**Computed values of formation energy and effective electron mass across crystals of space group C2/m**

This section reports calculated formation energy and effective electron mass for 8 crystals of space group C2/m. All values were obtained with rev-vdW-DF2 as implemented in VASP 6.6.1.

```
crystal	formation energy (eV/atom)	electron mass (mₑ)
W2TeS3	-0.713	0.56
AlB2N3	-1.033	0.64
AlTlBr4	-1.206	0.77
MoTeSe	-0.458	0.56
Sn2H2Se	0.013	0.29
Ba2Cu2O3	-1.844	0.86
Mg3GeO4	-2.205	0.84
SnPbBr4	-1.072	0.42
```

There is a general tendency for the effective electron mass to be smaller in crystals with a higher formation energy. One departure from the trend concerns W2TeS3 and SnPbBr4. With a formation energy of −0.713 eV/atom, W2TeS3 lies above SnPbBr4 at −1.072 eV/atom, but its effective electron mass, 0.56 mₑ, is larger than that of SnPbBr4, 0.42 mₑ. No crystal in the table exceeds the formation energy of Sn2H2Se, which is 0.013 eV/atom, and none falls below that of Mg3GeO4, which is −2.205 eV/atom.